For 8 crystals of space group Pmm2 that contain oxygen, the density and volume per atom given in the table were obtained from PET-OMat-S calculations performed with UPET 0.3.1.

```
crystal      density (g/cm³)  volume per atom (Å³)
TiSnPb2O6               7.57                14.843
TiRuBi2O6               8.35                13.177
Zr2SO3                  4.29                16.930
Ti2SnPb3O9              7.44                14.585
TaAlPb2O6               9.49                12.568
TaFePb2O6               9.26                13.404
K2InTlSe2O2             4.40                27.735
NbFeSn2O6               5.57                14.387
```

The density tends to decrease as the volume per atom increases, so that crystals whose volume per atom is larger mostly show a lower density. Not all pairs follow the trend. For TiSnPb2O6, the volume per atom is larger than for NbFeSn2O6 (14.843 Å³ against 14.387 Å³), while the density of TiSnPb2O6 (7.57 g/cm³) is higher than that of NbFeSn2O6 (5.57 g/cm³).

The atoms of TiSnPb2O6 are heavier on average than those of NbFeSn2O6 (68 u against 48 u), and this outweighs the larger volume per atom of TiSnPb2O6, so that TiSnPb2O6 is the denser of the two. For the 4 crystals that contain lead, the mean volume per atom amounts to 13.850 Å³, whereas the other crystals have a mean of 18.057 Å³.